**Table of volume per atom, formation energy and lattice parameter c for crystals of space group Cmce that contain germanium**

For this exercise we computed the volume per atom, formation energy and lattice parameter c of 8 crystals of space group Cmce that contain germanium with PBE, using VASP 6.6.1, and collected the results in the following table.

| crystal | volume per atom (Å³) | formation energy (eV/atom) | c (Å) |
|---|---|---|---|
| Mn2Cr2NiGe4 | 14.3 | 0.12 | 6.761 |
| Mn2GeSn2 | 17.9 | 0.06 | 6.707 |
| MnRuSi2Ge2 | 14.8 | −0.18 | 8.394 |
| Dy2AlFe2Ge4 | 17.4 | −0.43 | 7.490 |
| Tm2Al2CoGe4 | 17.7 | −0.46 | 7.566 |
| Er2AlNi2Ge4 | 17.1 | −0.54 | 7.401 |
| Y2Ni3Ge4 | 16.3 | −0.63 | 7.256 |
| Zr2Ni3Si2Ge2 | 14.4 | −0.67 | 6.984 |

As for the volume per atom, the two ends of the range are marked by Mn2GeSn2 with 17.9 Å³ and by Mn2Cr2NiGe4 with 14.3 Å³. For this set of crystals, the lattice parameter c neither rises nor falls in any recognisable way with the volume per atom. Averaged over the 3 crystals that contain aluminium, the volume per atom comes to 17.4 Å³, compared with 15.5 Å³ for the rest of the table.

With PBE, volumes tend to come out slightly larger than measured, so the resulting densities are slightly too low. The calculations cannot tell us whether each of these crystals can be made, and a few of them exist only on paper.